## Films that contain vanadium, calculated density of states near the Fermi level and work function

This table gives 9 films that contain vanadium with their density of states near the Fermi level and work function, calculated in VASP 6.6.1 with r2SCAN. Relaxation of the structures was done earlier, with PBEsol.

| crystal | crystal structure | film | DOS within 0.2 eV of the Fermi level (states/eV per atom) | work function (eV) |
|---|---|---|---|---|
| VO2(100) | P4_2/mnm | 9.1 Å | 0.3 | 5.99 |
| TiTa2VC4(010) | C2/m | 7.7 Å | 0.4 | 3.89 |
| Ti4VCN4(001) | Immm | 22.3 Å | 0.4 | 3.24 |
| Ta2VC3(001) | Immm | 18.5 Å | 0.5 | 4.00 |
| Ti2VC3(001) | Immm | 4.5 Å | 0.5 | 3.75 |
| V2CoSe4(010) | C2/m | 6.7 Å | 0.7 | 4.96 |
| VSb2(101) | I4/mcm | 8.4 Å | 0.7 | 4.18 |
| VNi2(001) | Immm | 15.0 Å | 1.1 | 4.95 |
| Nb3V(100) | Pmma | 6.4 Å | 1.6 | 3.74 |

Density of states near the Fermi level spans from 0.3 states/eV per atom for VO2(100) to 1.6 states/eV per atom for Nb3V(100). Between work function and density of states near the Fermi level the table shows no evident link. With work function at 3.75 eV for Ti2VC3(001) and 3.74 eV for Nb3V(100), density of states near the Fermi level still separates them: 0.5 states/eV per atom and 1.6 states/eV per atom. Crystals that contain carbon (4 of them) average 0.5 states/eV per atom in density of states near the Fermi level. The others average 0.9 states/eV per atom.